Listed below are 12 crystals that contain zinc together with their band gaps, as calculated in GPAW at the PBEsol+D3 level. We take the structures as relaxed with PBE, a separate method from the one behind the tabulated values. We include the mean atomic mass for comparison, but it is derived from the formula rather than from the calculations.

```json
[
  {"crystal": "MgZn3Si2Ge2N8", "structure": "P1", "band gap (eV)": 2.7, "mean atomic mass (u)": 33.4},
  {"crystal": "MgZn3S4", "structure": "Pmm2", "band gap (eV)": 2.1, "mean atomic mass (u)": 43.6},
  {"crystal": "MgZn7S8", "structure": "P3m1", "band gap (eV)": 2.0, "mean atomic mass (u)": 46.2},
  {"crystal": "Zn2BeTeS2", "structure": "Imm2", "band gap (eV)": 1.3, "mean atomic mass (u)": 55.2},
  {"crystal": "ZnSe", "structure": "zinc blende", "band gap (eV)": 1.1, "mean atomic mass (u)": 72.2},
  {"crystal": "CaZn3Te4", "structure": "Amm2", "band gap (eV)": 1.0, "mean atomic mass (u)": 93.3},
  {"crystal": "Zn2As3I", "structure": "C2/c", "band gap (eV)": 0.9, "mean atomic mass (u)": 80.4},
  {"crystal": "MgZn2HgS4", "structure": "P3m1", "band gap (eV)": 0.8, "mean atomic mass (u)": 60.5},
  {"crystal": "Zn2CdTe3", "structure": "P3m1", "band gap (eV)": 0.6, "mean atomic mass (u)": 104.3},
  {"crystal": "CaZn2TeS2", "structure": "Imm2", "band gap (eV)": 0.5, "mean atomic mass (u)": 60.4},
  {"crystal": "BaZnSbF", "structure": "P4/nmm", "band gap (eV)": 0.0, "mean atomic mass (u)": 85.9},
  {"crystal": "Zn3CdHg2Se6", "structure": "Cm", "band gap (eV)": 0.0, "mean atomic mass (u)": 98.6}
]
```

As a general trend, a crystal with a larger band gap tends to have a lower mean atomic mass. Compare CaZn3Te4 with CaZn2TeS2. The band gap is 1.0 eV for CaZn3Te4 and 0.5 eV for CaZn2TeS2, so CaZn3Te4 has the larger band gap, but its mean atomic mass is higher: 93.3 u against 60.4 u.

Compare also Zn2CdTe3 with BaZnSbF. Of the two, Zn2CdTe3 has the larger band gap, 0.6 eV as opposed to 0.0 eV, and yet the higher mean atomic mass, 104.3 u as opposed to 85.9 u. Of the crystals in the table, 4 contain magnesium. Their band gap averages 1.9 eV, against 0.7 eV for the others.

Band gaps calculated with PBEsol+D3 are usually smaller than measured ones.